**A table of density of states near the Fermi level, lattice parameter a and Fermi velocity for crystals of the CsCl type**

We calculated the density of states near the Fermi level, lattice parameter a and Fermi velocity for 14 crystals of the CsCl type, using LDA in Quantum ESPRESSO, and collected the results in the table that follows.

```
crystal	DOS within 0.2 eV of the Fermi level (states/eV per atom)	a (Å)	mean Fermi velocity (×10⁵ m/s)
LiPb	0.3	3.45	14.17
LiIn	0.3	3.28	12.62
CuSi	0.4	2.94	12.02
LiAu	0.2	3.01	11.27
TiOs	0.2	3.04	8.19
LaAu	0.9	3.68	5.92
YAg	0.7	3.54	5.45
GaRu	0.8	2.97	5.04
CuRu	1.1	2.89	4.11
AgW	1.2	3.15	3.99
LiLa	1.5	3.74	3.93
CuPt	1.0	2.95	3.22
MgSc	1.3	3.51	3.07
NiAu	1.2	2.98	2.67
```

As far as this table goes, the density of states near the Fermi level and the lattice parameter a have no clear connection. The mean lattice parameter a is 2.93 Å for the 3 crystals that contain copper and 3.30 Å for all the rest. LiLa comes out with the largest lattice parameter a in the table, 3.74 Å, while CuRu has the smallest, 2.89 Å.